**Fermi velocity and density of states near the Fermi level for a set of crystals of two elements**

We calculated the Fermi velocity and density of states near the Fermi level of 9 crystals of two elements with PBEsol+SOC, using Elk. The results are collected in the table. The calculations used structures that had first been relaxed with r2SCAN. The mean atomic mass column needs no calculation, since it follows from the formula alone.

| crystal | mean atomic mass (u) | mean Fermi velocity (×10⁵ m/s) | DOS within 0.2 eV of the Fermi level (states/eV per atom) |
|---|---|---|---|
| GaBi (rock salt) | 139.4 | 12.48 | 0.452 |
| BaHg (CsCl type) | 169.0 | 6.10 | 0.698 |
| TaAl (P4/mmm) | 104.0 | 5.57 | 0.345 |
| HfAl (P4/mmm) | 102.7 | 5.06 | 0.736 |
| NiW2 (fluorite) | 142.1 | 3.38 | 1.280 |
| CaHg (CsCl type) | 120.3 | 6.27 | 0.629 |
| GaSb (rock salt) | 95.7 | 11.57 | 0.506 |
| GaP (rock salt) | 50.3 | 8.22 | 0.526 |
| InP (rock salt) | 72.9 | 7.20 | 0.548 |

Of the crystals in the table, GaBi has the highest Fermi velocity (12.48 ×10⁵ m/s) and NiW2 the lowest (3.38 ×10⁵ m/s). On the whole, a higher density of states near the Fermi level goes together with a lower Fermi velocity in this table. The tendency does not hold for GaP and TaAl. With 0.526 states/eV per atom against 0.345 states/eV per atom, GaP has the higher density of states near the Fermi level, but with 8.22 ×10⁵ m/s against 5.57 ×10⁵ m/s, its Fermi velocity is higher.